For a first look at point defects in crystals that contain selenium, the table shows the distance to the site's neighbours and change in volume per atom of 10 of them, as calculated with optPBE-vdW in VASP 6.6.1.

| crystal | crystal structure | defect | mean distance to neighbours (Å) | change in volume (%) |
|---|---|---|---|---|
| SnSb4Se7 | P-3m1 | P-doped, cell of 48 atoms | 2.90 | -1.2 |
| Mg2GaCuSe4 | I-42m | As-doped, cell of 40 atoms | 2.51 | 0.3 |
| WMo2Te4Se2 | P-6m2 | Sb-doped, cell of 36 atoms | 2.77 | 3.1 |
| Cu2ZnSnSe4 | I-42m | 25% Ge | 2.52 | -0.6 |
| ZrSe2 | CdI2 type | Mg-doped, cell of 27 atoms | 2.75 | -1.6 |
| Mo4Se7S | R3m | As-doped, cell of 24 atoms | 2.55 | -1.5 |
| PtSe2 | CdI2 type | Li-doped, cell of 27 atoms | 2.65 | -4.5 |
| Ga4CdSb4Se | R3m | Bi-doped, cell of 40 atoms | 2.81 | 1.3 |
| ZnSe | wurtzite | Sn-doped, cell of 36 atoms | 2.65 | 1.7 |
| SnSe2 | CdI2 type | Si-doped, cell of 27 atoms | 2.56 | -2.0 |

The largest distance to the site's neighbours belongs to P-doped SnSb4Se7 (2.90 Å), and the smallest to As-doped Mg2GaCuSe4 (2.51 Å). For this set of crystals, there is no clear link between the distance to the site's neighbours and the change in volume per atom.